Below, 9 films with (11-20) faces are compared by their ionisation energy and band gap. Every entry is a calculated result, obtained with r2SCAN in VASP.

<table>
<tr><th>crystal</th><th>crystal structure</th><th>film</th><th>ionisation energy (eV)</th><th>band gap (eV)</th></tr>
<tr><td>MgSiN2(11-20)</td><td>R-3m</td><td>4.2 Å</td><td>4.09</td><td>0.86</td></tr>
<tr><td>InBiTe2(11-20)</td><td>R-3m</td><td>4.5 Å</td><td>4.57</td><td>0.74</td></tr>
<tr><td>PbTe(11-20)</td><td>NiAs type</td><td>13.5 Å</td><td>4.60</td><td>0.81</td></tr>
<tr><td>GaHgSbTe(11-20)</td><td>R3m</td><td>6.6 Å</td><td>5.08</td><td>0.52</td></tr>
<tr><td>B5SbAs4(11-20)</td><td>R3m</td><td>3.4 Å</td><td>5.49</td><td>1.41</td></tr>
<tr><td>AlSb(11-20)</td><td>wurtzite</td><td>4.4 Å</td><td>5.55</td><td>1.77</td></tr>
<tr><td>CdTe(11-20)</td><td>wurtzite</td><td>13.8 Å</td><td>5.61</td><td>1.80</td></tr>
<tr><td>AlAs(11-20)</td><td>wurtzite</td><td>10.0 Å</td><td>5.73</td><td>1.98</td></tr>
<tr><td>NaNbO3(11-20)</td><td>R3c</td><td>5.5 Å</td><td>6.08</td><td>3.77</td></tr>
</table>

The band gap and the ionisation energy tend to increase together. MgSiN2(11-20) and GaHgSbTe(11-20) run against this tendency. MgSiN2(11-20) has the larger band gap (0.86 eV against 0.52 eV), yet its ionisation energy is lower (4.09 eV against 5.08 eV).